Here are 10 crystals of three elements with their band gap and effective electron mass. The values were calculated with LDA, using SIESTA. For the crystal structures, a relaxation with another method, r2SCAN+D3(BJ), was done first. The mean atomic mass is fixed by the formula, so it is not something the calculations produced.

\begin{tabular}{lrrr}
\hline
crystal & mean atomic mass (u) & band gap (eV) & electron mass (mₑ) \\
\hline
BiSBr (Pnma) & 107 & 1.77 & 0.4 \\
CrGeTe3 (R-3) & 101 & 0.35 & 0.3 \\
HfSn4Se10 (P-3m1) & 96 & 0.46 & 0.4 \\
HfSnS4 (P-3m1) & 71 & 0.90 & 0.5 \\
ZrPtS4 (P2/m) & 69 & 0.57 & 0.4 \\
Zr2PtS6 (P-31m) & 63 & 1.10 & 1.0 \\
ScAuF4 (Cmmm) & 53 & 0.82 & 0.7 \\
AlAuF4 (Cmmm) & 50 & 0.56 & 0.7 \\
GaB2N3 (R32) & 22 & 0.75 & 0.8 \\
GaB3N4 (Imm2) & 20 & 1.50 & 0.6 \\
\hline
\end{tabular}

Zr2PtS6 has the largest effective electron mass in the table, at 1.0 mₑ. The smallest effective electron mass belongs to CrGeTe3, at 0.3 mₑ. The effective electron mass and the mean atomic mass mostly move in opposite directions here, with a larger effective electron mass usually meaning a lower mean atomic mass. An example that does not fit is Zr2PtS6, whose effective electron mass of 1.0 mₑ is larger than the 0.6 mₑ of GaB3N4, while its mean atomic mass, at 63 u, is higher than the 20 u of GaB3N4.